**Calculated maximum atomic spin moment and density of states near the Fermi level for crystals that contain selenium**

Using SIESTA 5.4.2 with vdW-DF-cx, we computed the maximum atomic spin moment and density of states near the Fermi level of 6 crystals that contain selenium. The table summarizes the results. Before these calculations, the crystal structures were relaxed with PBE+D3(BJ). Mean atomic masses come from the chemical formulas, not from the calculations.

| crystal | mean atomic mass (u) | max. spin moment of an atom (μB) | DOS within 0.2 eV of the Fermi level (states/eV per atom) |
|---|---|---|---|
| TiReSe4 (P-6m2) | 92 | 0.00 | 0.72 |
| VWSeS3 (P3m1) | 68 | 0.68 | 0.32 |
| VWSe2S2 (P3m1) | 76 | 0.83 | 0.27 |
| V2TeSeS2 (P3m1) | 62 | 0.86 | 0.55 |
| Zr2VSe3S3 (P3m1) | 63 | 1.31 | 0.26 |
| VSn2Se3S3 (P3m1) | 69 | 1.36 | 0.26 |

- On the whole, entries whose maximum atomic spin moment is larger show a lower density of states near the Fermi level.
- Compare V2TeSeS2 and VWSeS3: V2TeSeS2 has the larger maximum atomic spin moment, 0.86 μB against 0.68 μB, yet its density of states near the Fermi level of 0.55 states/eV per atom is higher than the 0.32 states/eV per atom found for VWSeS3.
- The largest maximum atomic spin moment in the table belongs to VSn2Se3S3 (1.36 μB), the smallest to TiReSe4 (0.00 μB).